Table of density of states near the Fermi level and formation energy: crystals that contain zirconium

For 13 crystals that contain zirconium, density of states near the Fermi level and formation energy were calculated with PBEsol, using SIESTA. The table gives the results. The mean atomic mass is not a calculated result. It follows from the formula.

| crystal | DOS within 0.2 eV of the Fermi level (states/eV per atom) | mean atomic mass (u) | formation energy (eV/atom) |
|---|---|---|---|
| ZrTi2 (I4/mmm) | 1.608 | 62 | 0.0778 |
| BaY2Zr (P-6m2) | 1.360 | 102 | 0.1888 |
| LaZrAl8 (C2/m) | 0.571 | 45 | −0.1936 |
| ZrTi2NbSi4 (Pmm2) | 0.547 | 49 | −0.5652 |
| ZrPtSiGe (Pm) | 0.502 | 97 | −0.5964 |
| CaZrNi6B (P4mm) | 0.408 | 55 | −0.3261 |
| BaZrAl8 (C2/m) | 0.397 | 44 | −0.1619 |
| ZrTi4N5 (Immm) | 0.395 | 35 | −2.1418 |
| ZrTe (Pnma) | 0.390 | 109 | −0.9267 |
| Zr2NbN3 (P-3m1) | 0.371 | 53 | −1.9248 |
| ZrHfTiN3 (P3m1) | 0.333 | 60 | −2.1745 |
| Zr2Hf2TiN5 (Immm) | 0.323 | 66 | −2.1431 |
| ZrSnS4 (Cmmm) | 0.127 | 56 | −0.9364 |

1.608 states/eV per atom for ZrTi2 is the highest density of states near the Fermi level listed. The lowest is 0.127 states/eV per atom, for ZrSnS4. As a rule, where the formation energy is higher, the density of states near the Fermi level is higher too. The tendency does not always hold. For BaZrAl8, the formation energy is higher than for ZrTi2NbSi4 (−0.1619 eV/atom against −0.5652 eV/atom), and still its density of states near the Fermi level is lower (0.397 states/eV per atom against 0.547 states/eV per atom). Likewise, ZrSnS4 does not follow the rule when set against ZrTi4N5. Its formation energy is higher (−0.9364 eV/atom against −2.1418 eV/atom), but its density of states near the Fermi level is lower (0.127 states/eV per atom against 0.395 states/eV per atom).